**Calculated values of density, volume per atom and minimum optical phonon frequency across crystals of space group I4mm**

The table below lists the density, volume per atom and minimum optical phonon frequency of 14 crystals of space group I4mm, calculated with PBEsol in VASP.

| crystal | density (g/cm³) | volume per atom (Å³) | min. optical phonon at Γ (cm⁻¹) |
|---|---|---|---|
| TiAlIr | 10.1 | 14.684 | 186.2 |
| WSiGe | 11.1 | 14.142 | 185.6 |
| TiTaNbC3 | 9.3 | 10.666 | 165.0 |
| TiAl2RuW | 8.8 | 14.596 | 138.7 |
| CoNiPt | 14.3 | 12.117 | 138.2 |
| BaPtSi3 | 7.2 | 19.173 | 117.0 |
| HfTaWC3 | 14.5 | 11.047 | 110.7 |
| ZrIrSi3 | 7.7 | 15.856 | 84.5 |
| Ca4BiAs | 4.2 | 29.326 | 70.1 |
| NaAgHgO2 | 7.9 | 15.274 | 53.8 |
| ScBiSeO2 | 7.4 | 16.314 | 53.6 |
| LaLuMgO4 | 7.8 | 12.291 | -124.6 |
| HfWO5 | 5.5 | 19.175 | -168.0 |
| TaVO5 | 4.4 | 16.980 | -369.7 |

Crystals with a higher density generally have a higher minimum optical phonon frequency as well, although the trend is not without exceptions. The tendency does not hold for HfTaWC3 and TiTaNbC3. The density is 14.5 g/cm³ for HfTaWC3 and 9.3 g/cm³ for TiTaNbC3, while the minimum optical phonon frequency is 110.7 cm⁻¹ and 165.0 cm⁻¹ respectively, so the minimum optical phonon frequency of HfTaWC3 is lower. For the 5 entries that contain oxygen, the mean minimum optical phonon frequency comes to -111.0 cm⁻¹. For all other entries it is 132.9 cm⁻¹. The minimum optical phonon frequency ranges from -369.7 cm⁻¹ for TaVO5 to 186.2 cm⁻¹ for TiAlIr.

Imaginary phonon frequencies are listed as negative numbers. Where one appears, the structure is unstable in the form calculated.